## Calculated elastic constant C11, Debye temperature, lattice parameter a and shear modulus of crystals with the cubic Laves structure

The following elastic constant C11, Debye temperature, lattice parameter a and shear modulus of 10 crystals with the cubic Laves structure come from calculations I ran in UPET with PET-OMat-S.

| crystal | C11 (GPa) | elastic Debye temperature (K) | a (Å) | shear modulus (GPa) |
|---|---|---|---|---|
| YPt2 | 223 | 272.87 | 7.6871 | 67 |
| Cu2Ag | 153 | 285.44 | 6.9457 | 39 |
| HfCo2 | 251 | 340.55 | 6.8614 | 72 |
| ZrZn2 | 176 | 356.50 | 7.4104 | 55 |
| LaAl2 | 139 | 368.16 | 8.1532 | 47 |
| NbRu2 | 331 | 379.03 | 7.2224 | 84 |
| HfAl2 | 246 | 428.62 | 7.4650 | 84 |
| YAl2 | 164 | 477.96 | 7.8769 | 62 |
| NbCo2 | 325 | 493.87 | 6.7203 | 111 |
| ScAl2 | 187 | 609.44 | 7.5880 | 72 |

The elastic constant C11 is highest for NbRu2 and lowest for LaAl2. I see a general tendency for elastic constant C11 and shear modulus to increase together. The tendency does not hold for YPt2 and ScAl2. Although YPt2 has the higher elastic constant C11, 223 GPa compared with 187 GPa, its shear modulus of 67 GPa is lower than the 72 GPa of ScAl2.